The table lists the mean nearest-neighbour distance and surface energy of 13 films with (100) faces, calculated with PET-OMAD-S in UPET 0.3.1.

```
crystal         crystal structure    film  mean nearest-neighbour distance (Å)  surface energy (J/m²)
SnBi(100)                   I-4m2  18.6 Å                               3.0750                  0.301
IrSi(100)                    Pnma  13.9 Å                               2.3927                  2.765
SrCu2SiS4(100)              I-42m  15.3 Å                               2.2712                  0.393
MoP2(100)                    C2/m   7.4 Å                               2.4020                  1.722
InBi(100)                  P4/nmm   4.9 Å                               3.2118                  0.376
V3B2(100)                  P4/mbm   5.7 Å                               2.0031                  3.938
ZrTi2O(100)                  Cmmm   4.7 Å                               2.0870                  1.666
IrRu3(100)                   Imm2   5.4 Å                               2.5304                  3.671
Al3B2P5(100)                 Imm2   3.6 Å                               2.0468                  0.850
ZnSb2O6(100)             P4_2/mnm   4.7 Å                               1.9303                  1.124
Al4CuRu(100)                 I422   6.0 Å                               2.4733                  1.849
PdF4(100)                  I4_1md   9.9 Å                               1.8900                  0.647
ScVB2(100)                 Pmn2_1   6.1 Å                               1.9871                  2.783
```

The mean nearest-neighbour distance ranges from 1.8900 Å for PdF4(100) to 3.2118 Å for InBi(100). Between the surface energy and the mean nearest-neighbour distance of these crystals there is no clear connection.